Point defects in crystals that contain platinum and their change in volume per atom, distance to the site's neighbours and density of states near the Fermi level

The table lists 14 point defects in crystals that contain platinum. For each, it gives the change in volume per atom, distance to the site's neighbours and density of states near the Fermi level. All values were calculated with PBEsol in VASP 6.6.1.

```
crystal      crystal structure                                                             defect  change in volume (%)  mean distance to neighbours (Å)  DOS within 0.4 eV of the Fermi level (states/eV per atom)
PtSi                      Pnma                                                             25% Al                  0.51                           2.6175                                                      0.206
PdPtGe                    Amm2                                         Pb-doped, cell of 27 atoms                  2.75                           2.7053                                                      0.224
Pd2Pt2Si3Ge                 Pm                                                           16.7% Ga                  0.47                           2.6531                                                      0.240
PtTeSe                  P2_1/m                                                              25% P                 -4.58                           2.4188                                                      0.273
Pt8Si3Ge                  C2/m                                                           11.1% Ga                  0.29                           2.5175                                                      0.284
HfPtSi2                 Pmn2_1                                         As-doped, cell of 32 atoms                  1.35                           2.7739                                                      0.355
PdPtTe2Se2                P3m1                                                              25% S                 -1.82                           2.5052                                                      0.375
Mg2TaPt3                P4/mmm                                         Cd-doped, cell of 24 atoms                  0.87                           2.8350                                                      0.423
PtTe                      R-3m  P-doped, +1% biaxial strain in the (0001) plane, cell of 28 atoms                 -0.35                           2.2891                                                      0.454
BaPtSb                   P-6m2                                          P-doped, cell of 24 atoms                 -2.12                           2.3318                                                      0.621
AlPtMo6                   Pm-3                                         Au-doped, cell of 32 atoms                  0.33                           2.7910                                                      0.642
LaPt5                   P6/mmm                                                           16.7% Ba                  0.52                           3.3782                                                      0.646
PtMo3                    Pm-3n                                                             25% Au                  0.56                           2.7891                                                      0.888
Fe2Ni9Pt                  Cmmm                                                           5.56% Al                  0.87                           2.5059                                                      1.075
```

LaPt5 with 16.7% Ba has the largest distance to the site's neighbours in the table, at 3.3782 Å. P-doped PtTe has the smallest, at 2.2891 Å. There is a trend here. Where the distance to the site's neighbours is larger, the change in volume per atom is mostly larger as well. Not every pair fits. Au-doped AlPtMo6 has the larger distance to the site's neighbours, 2.7910 Å compared with 2.5059 Å for Fe2Ni9Pt with 5.56% Al. Its change in volume per atom, 0.33 %, is smaller than the 0.87 % of Fe2Ni9Pt with 5.56% Al.